### Table of density of states near the Fermi level and work function for films with (110) faces

The table below lists 17 films with (110) faces with their density of states near the Fermi level and work function, all calculated with LDA in VASP 6.6.1.

\begin{tabular}{lrrrr}
\hline
crystal & crystal structure & film & DOS within 0.2 eV of the Fermi level (states/eV per atom) & work function (eV) \\
\hline
LaSe(110) & rock salt & 8.5 Å & 0.65 & 2.792 \\
Li(110) & fcc & 10.7 Å & 0.53 & 3.064 \\
SrSi2(110) & I4\_1/amd & 4.6 Å & 0.35 & 3.225 \\
TiN(110) & rock salt & 10.3 Å & 0.44 & 3.499 \\
HfC(110) & rock salt & 4.8 Å & 0.49 & 3.951 \\
Si2Sn(110) & I4\_1/amd & 7.0 Å & 0.41 & 4.463 \\
TiWSi4(110) & F222 & 4.0 Å & 0.60 & 4.476 \\
TiNiCu(110) & I4mm & 10.8 Å & 0.61 & 4.818 \\
CoOsSb4(110) & P2/m & 11.3 Å & 0.55 & 4.844 \\
AlRu(110) & – & 8 Å, Al at the surface & 0.87 & 4.946 \\
TiAl2Ru3(110) & – & 12 Å, Ti at the surface & 0.63 & 4.965 \\
Al2CoNi(110) & P4/mmm & 7.9 Å & 0.58 & 5.031 \\
AlAu2(110) & I4/mmm & 4.7 Å & 0.39 & 5.132 \\
Co2Ni2Pd(110) & I4mm & 5.3 Å & 1.48 & 5.207 \\
RuSi(110) & CsCl type & 6.1 Å & 0.53 & 5.211 \\
Au(110) & fcc & 22.9 Å & 0.31 & 5.372 \\
Fe2Co3Pt(110) & – & 12 Å, Pt at the surface & 0.99 & 5.768 \\
\hline
\end{tabular}

Sorting by density of states near the Fermi level does not put the work function in any recognizable order. The density of states near the Fermi level ranges from 0.31 states/eV per atom for Au(110) up to 1.48 states/eV per atom for Co2Ni2Pd(110). The mean density of states near the Fermi level is 0.90 states/eV per atom among the 4 crystals that contain cobalt and 0.52 states/eV per atom among the others.